Comparing Young's modulus and mean nearest-neighbour distance across crystals of space group P2_1/c

Here, 9 crystals of space group P2_1/c are listed with their Young's modulus and mean nearest-neighbour distance. Each value was computed with SevenNet-0 in SevenNet.

```
crystal,Young's modulus (GPa),mean nearest-neighbour distance (Å)
Rb2SrCaBr6,17.46,3.0643
MgPdTe4,21.63,2.7919
Ag2Te,30.96,2.9185
GeSnN2,41.55,1.9273
Na2CuSi2O6,52.04,1.7785
CdGeN2,110.79,1.9688
Na2TaSbO6,217.83,2.0745
HfZn2SiO6,251.37,1.8830
NbAlO4,262.19,1.9037
```

The columns for mean nearest-neighbour distance and Young's modulus show a trend. The Young's modulus mostly decreases as the mean nearest-neighbour distance increases. Comparing Na2TaSbO6 and GeSnN2 shows an exception. The mean nearest-neighbour distance is larger for Na2TaSbO6 (2.0745 Å) than for GeSnN2 (1.9273 Å). The Young's modulus, however, is higher for Na2TaSbO6 (217.83 GPa) than for GeSnN2 (41.55 GPa). The Young's modulus ranges from 17.46 GPa for Rb2SrCaBr6 to 262.19 GPa for NbAlO4.